## Survey of band gaps in crystals that contain arsenic

For this screening we calculated the band gaps of 8 crystals that contain arsenic using HSE06 as implemented in VASP, and the results are collected in the table. The geometries used here come from an earlier relaxation with PBE+D3(BJ). The column with the mean atomic mass needs no calculation, since it follows from the chemical formula.

| crystal | structure | mean atomic mass (u) | band gap (eV) |
|---|---|---|---|
| BiAsTe2S | R3m | 114.2 | 0.29 |
| AsI3 | P-31m | 113.9 | 2.47 |
| As2Te2Se | R-3m | 96.8 | 0.55 |
| Mg2AsI | R3m | 62.6 | 1.52 |
| Mg2AsBr | R3m | 50.9 | 0.85 |
| Mg2AsCl | R3m | 39.7 | 0.68 |
| BiAsF10 | P4/m | 39.5 | 4.28 |
| Si3As2O9 | P6_3/m | 27.0 | 6.35 |

The largest band gap belongs to Si3As2O9 and the smallest band gap to BiAsTe2S, with 6.35 eV and 0.29 eV respectively. There is a general tendency for a larger band gap to come with a lower mean atomic mass, with some exceptions. Not every crystal fits, though. AsI3 has a band gap of 2.47 eV against 0.68 eV for Mg2AsCl, but its mean atomic mass, at 113.9 u, is higher than the 39.7 u of Mg2AsCl. In the series Mg2AsCl 0.68 eV, Mg2AsBr 0.85 eV, Mg2AsI 1.52 eV, only one element changes, moving down its group, and the band gap rises at every step.